## Computed volume per atom and density for a set of crystals of space group R-3m

The following table reports calculated volume per atom and density for 16 crystals of space group R-3m, obtained with PET-MAD-S 1.6 in UPET. The column for the mean atomic mass contains values derived from the chemical formulae, not from the calculations.

```
crystal,mean atomic mass (u),volume per atom (Å³),density (g/cm³)
CaZrPd4Bi2,121.87,20.598,9.8
La2ZnGaAg4,105.55,21.725,8.1
Zr2Mo2C3N,53.05,11.569,7.6
GeBi2Te4,143.00,31.560,7.5
CaPtO2,66.79,15.313,7.2
YScIn2N4,52.44,12.718,6.8
GaInAs2,83.60,20.913,6.6
InAgS2,71.70,19.949,6.0
SrZrSb2,105.59,30.279,5.8
ScGaN2,35.67,10.335,5.7
Zn5TeS4,58.27,17.535,5.5
Al4Ni3,40.57,12.975,5.2
TiNbSi2,49.24,16.442,5.0
MgCdS2,50.21,18.965,4.4
CsLaS2,83.98,32.468,4.3
Si4Ge,36.99,20.640,3.0
```

The largest volume per atom in the table belongs to CsLaS2 (32.468 Å³) and the smallest volume per atom to ScGaN2 (10.335 Å³). For the majority of entries, a crystal whose volume per atom is larger than that of another also has a higher mean atomic mass.

This trend is not without exceptions. Si4Ge has a larger volume per atom than CaPtO2 (20.640 Å³ against 15.313 Å³), yet its mean atomic mass is lower (36.99 u against 66.79 u). TiNbSi2 and Zr2Mo2C3N provide another counterexample, since TiNbSi2 combines the larger volume per atom of the two (16.442 Å³ vs. 11.569 Å³) with a mean atomic mass that is lower than that of Zr2Mo2C3N (49.24 u vs. 53.05 u). CaZrPd4Bi2 and Si4Ge have nearly the same volume per atom (20.598 Å³ and 20.640 Å³) but clearly different values of the mean atomic mass (121.87 u and 36.99 u). Averaged over the 3 crystals that contain nitrogen, the volume per atom is 11.541 Å³, against 21.489 Å³ for the others.